The substitution energy and distance to the site's neighbours listed here for 14 point defects in crystals that contain niobium are calculated values. We obtained them with r2SCAN in the unnamed plane-wave code.

<table>
<tr><th>crystal</th><th>crystal structure</th><th>defect</th><th>substitution energy (eV)</th><th>mean distance to neighbours (Å)</th></tr>
<tr><td>Nb2O5</td><td>C2/c</td><td>V-doped, cell of 28 atoms</td><td>1.770</td><td>1.93</td></tr>
<tr><td>Hf2Ti2NbN5</td><td>R3m</td><td>Ta-doped, cell of 40 atoms</td><td>0.066</td><td>2.20</td></tr>
<tr><td>TaNb4N5</td><td>P-6m2</td><td>Mo-doped, cell of 40 atoms</td><td>1.382</td><td>2.21</td></tr>
<tr><td>ZrHf3Nb4N8</td><td>P-6m2</td><td>O-doped, cell of 32 atoms</td><td>-1.194</td><td>2.28</td></tr>
<tr><td>NbCr2</td><td>cubic Laves</td><td>Ti-doped, cell of 24 atoms</td><td>-0.322</td><td>2.52</td></tr>
<tr><td>Nb6AsP5</td><td>C2</td><td>Ti-doped, cell of 60 atoms</td><td>-0.192</td><td>2.53</td></tr>
<tr><td>Nb3S4</td><td>P6_3/m</td><td>Mo-doped, cell of 28 atoms</td><td>0.941</td><td>2.58</td></tr>
<tr><td>NbP</td><td>I4_1md</td><td>Zr-doped, cell of 36 atoms</td><td>-0.316</td><td>2.60</td></tr>
<tr><td>Ta3NbS8</td><td>–</td><td>Se-doped, sheet, cell of 36 atoms</td><td>0.412</td><td>2.60</td></tr>
<tr><td>Nb4WMo3</td><td>P4/mmm</td><td>Mn-doped, cell of 32 atoms</td><td>0.606</td><td>2.75</td></tr>
<tr><td>NbAl3</td><td>I4/mmm</td><td>Hg-doped, cell of 36 atoms</td><td>1.379</td><td>2.86</td></tr>
<tr><td>BaNb4O6</td><td>P4/mmm</td><td>Ca-doped, cell of 44 atoms</td><td>1.002</td><td>2.90</td></tr>
<tr><td>Nb</td><td>bcc</td><td>Zr-doped, cell of 32 atoms</td><td>0.363</td><td>2.93</td></tr>
<tr><td>Nb3In</td><td>Pm-3n</td><td>Hg-doped, cell of 32 atoms</td><td>0.554</td><td>2.97</td></tr>
</table>

- Of the crystals listed, V-doped Nb2O5 has the highest substitution energy (1.770 eV) and O-doped ZrHf3Nb4N8 the lowest (-1.194 eV).
- We see no clear connection between the distance to the site's neighbours and the substitution energy of these crystals.
- Compare Mo-doped Nb3S4 and Zr-doped NbP. Their distances to the site's neighbours, 2.58 Å and 2.60 Å, are close, while their substitution energies are not: 0.941 eV for Mo-doped Nb3S4, -0.316 eV for Zr-doped NbP.

Only neutral defects are included, and the energies assume atoms are exchanged with the pure elements.